For 9 crystals of space group R-3 that contain copper, the table gives the formation energy, density and lattice parameter a as calculated with r2SCAN. The calculations were run in VASP. The mean atomic mass is taken from the formula of each crystal and does not come from the calculations. It should be kept in mind that some of these crystals exist only on paper, and calculations of this kind cannot show whether all of them can be made.

```json
[
  {"crystal": "NbCuO3", "formation energy (eV/atom)": -2.1243, "density (g/cm³)": 5.97, "mean atomic mass (u)": 40.89, "a (Å)": 5.26},
  {"crystal": "Cu2WSnO6", "formation energy (eV/atom)": -1.5362, "density (g/cm³)": 7.94, "mean atomic mass (u)": 52.56, "a (Å)": 5.23},
  {"crystal": "CuSnO3", "formation energy (eV/atom)": -1.2773, "density (g/cm³)": 6.79, "mean atomic mass (u)": 46.05, "a (Å)": 5.29},
  {"crystal": "CuAu5Sn6", "formation energy (eV/atom)": -0.1092, "density (g/cm³)": 10.91, "mean atomic mass (u)": 146.72, "a (Å)": 7.51},
  {"crystal": "TaAl10Cu", "formation energy (eV/atom)": -0.0586, "density (g/cm³)": 4.57, "mean atomic mass (u)": 42.86, "a (Å)": 4.95},
  {"crystal": "Al10CuMo", "formation energy (eV/atom)": -0.0575, "density (g/cm³)": 3.91, "mean atomic mass (u)": 35.78, "a (Å)": 4.89},
  {"crystal": "CuAg3Au2Sn6", "formation energy (eV/atom)": -0.0110, "density (g/cm³)": 9.20, "mean atomic mass (u)": 124.45, "a (Å)": 7.48},
  {"crystal": "CuAg4AuSn6", "formation energy (eV/atom)": 0.0553, "density (g/cm³)": 8.70, "mean atomic mass (u)": 117.02, "a (Å)": 7.50},
  {"crystal": "CuAg5Sn6", "formation energy (eV/atom)": 0.0916, "density (g/cm³)": 8.10, "mean atomic mass (u)": 109.60, "a (Å)": 7.50}
]
```

- Across most of the table, the crystals with a higher density are also the ones with a larger lattice parameter a.
- CuAg5Sn6 and CuAg3Au2Sn6 are one counterexample. The density of CuAg3Au2Sn6 (9.20 g/cm³) is higher than that of CuAg5Sn6 (8.10 g/cm³), but the lattice parameter a of CuAg3Au2Sn6 (7.48 Å) is smaller than that of CuAg5Sn6 (7.50 Å).
- If only the 3 crystals that contain gold are considered, the mean lattice parameter a is 7.50 Å. The remaining crystals give a mean of 5.52 Å.